This entry records calculated work function and density of states near the Fermi level for 10 films with (101) faces. All values were obtained with r2SCAN as implemented in the unnamed plane-wave code. Structural relaxation was carried out separately, with PBEsol, before the present calculations.

| crystal | crystal structure | film | work function (eV) | DOS within 0.2 eV of the Fermi level (states/eV per atom) |
|---|---|---|---|---|
| Zr2Ga(101) | I4/mcm | 10.5 Å | 3.592 | 0.936 |
| CoMo(101) | P4/mmm | 12.8 Å | 5.075 | 0.897 |
| FeNi(101) | P4/mmm | 10.1 Å | 4.968 | 0.681 |
| Fe3Ni5Ru2(101) | – | 10 Å, Ru at the surface | 5.234 | 0.634 |
| TiSb2(101) | I4/mcm | 8.7 Å | 4.144 | 0.591 |
| BaMn2P2(101) | I4/mmm | 3.6 Å | 3.692 | 0.566 |
| KFe2As2(101) | I4/mmm | 3.6 Å | 4.502 | 0.519 |
| Fe2B(101) | I4/mcm | 4.8 Å | 4.266 | 0.432 |
| Tl2Au(101) | I4/mcm | 8.9 Å | 3.711 | 0.391 |
| AgAu(101) | P4/mmm | 14.1 Å | 4.731 | 0.247 |

The table does not suggest any clear connection between the density of states near the Fermi level and the work function. Of the crystals in the table, Zr2Ga(101) has the highest density of states near the Fermi level (0.936 states/eV per atom) and AgAu(101) the lowest (0.247 states/eV per atom).